The table lists the band gap, mean nearest-neighbour distance and formation energy of 9 crystals that contain oxygen. All values were calculated with SCAN+rVV10 in VASP.

```
crystal	structure	band gap (eV)	mean nearest-neighbour distance (Å)	formation energy (eV/atom)
SrO	rock salt	3.7	2.5744	-3.0904
PbO2	Pbcn	0.0	2.1311	-0.9706
CsNbO3	P4mm	2.0	2.1032	-2.7893
HfCdO3	R-3	3.5	2.0638	-2.8669
PtO2	CdI2 type	1.7	2.0251	-0.7239
LaAlO3	R-3c	4.4	2.0188	-3.7855
Ag2WO4	spinel	1.9	1.9806	-1.3825
Mg2GeSnO6	C2/m	3.1	1.9766	-2.2851
NiO2	CdI2 type	1.4	1.8584	-1.0143
```

PtO2 has the highest formation energy in the table, at -0.7239 eV/atom. LaAlO3 has the lowest, at -3.7855 eV/atom. Where the formation energy is higher, the band gap is mostly smaller. Check PtO2 and PbO2 for yourself. PtO2 has the higher formation energy (-0.7239 eV/atom, against -0.9706 eV/atom for PbO2), yet its band gap (1.7 eV) is larger than that of PbO2 (0.0 eV).